### Calculated effective electron masses for crystals that contain tellurium

The table below lists the effective electron masses of 6 crystals that contain tellurium, calculated with PBE in Quantum ESPRESSO 7.5. The structures used were not relaxed with the present method but had been relaxed earlier with rev-vdW-DF2. Unlike the other columns, the mean atomic mass is taken from the formula rather than from the calculations.

```
crystal      structure  mean atomic mass (u)  electron mass (mₑ)
GeBi4Te7         P-3m1                   150                 0.1
GeSb2Te2Se2        R3m                   104                 0.1
Ge3PbTe2SeS         Pm                    99                 0.3
Sc2Ge2Te5        P-3m1                    97                 0.5
Ge3PbTe3S           Pm                   105                 0.5
Sc4GeTe7         P-3m1                    95                 0.6
```

A higher mean atomic mass mostly goes together with a smaller effective electron mass in this table. A counterexample is given by Ge3PbTe3S and Ge3PbTe2SeS. Although Ge3PbTe3S has the higher mean atomic mass (105 u against 99 u), a larger effective electron mass is obtained for it (0.5 mₑ against 0.3 mₑ).